**Worked example: maximum atomic spin moment and maximum gap near the Fermi level of point defects in crystals that contain oxygen**

Using GPAW at the SCAN level, we computed the maximum atomic spin moment and maximum gap near the Fermi level of 10 point defects in crystals that contain oxygen. The table collects these results. The crystal structures had been relaxed with PBEsol before these calculations.

| crystal | crystal structure | defect | max. spin moment of an atom (μB) | max. gap near the Fermi level (eV) |
|---|---|---|---|---|
| MnGeO3 | R-3 | Bi-doped, cell of 40 atoms | 4.392 | 1.28 |
| HfSi3O8 | C2/m | 12.5% N | 0.305 | 2.32 |
| SrTiO3 | cubic perovskite | 16.7% N | 0.294 | 0.83 |
| NbPO5 | P4/nmm | Nb vacancy, cell of 27 atoms | 1.037 | 2.39 |
| MgZn4O5 | R3m | Zn vacancy (site 4 of 4), cell of 29 atoms | 0.256 | 1.44 |
| ScNbPb2O6 | Amm2 | 16.7% N | 0.280 | 1.71 |
| ZnCdGe2O6 | R3 | Ge vacancy (site 2 of 2), cell of 39 atoms | 0.377 | 1.52 |
| VPO5 | C2/m | V vacancy, cell of 27 atoms | 0.176 | 1.62 |
| Zr2TiGeO8 | Cm | 12.5% N | 0.286 | 1.98 |
| Ba4Ta2O9 | P6_3/m | Ba vacancy (site 3 of 3), cell of 29 atoms | 0.162 | 4.57 |

The maximum gap near the Fermi level ranges from 0.83 eV for SrTiO3 with 16.7% N to 4.57 eV for the Ba vacancy in Ba4Ta2O9. We looked for a link between the maximum gap near the Fermi level and the maximum atomic spin moment in this table and found none that is clear.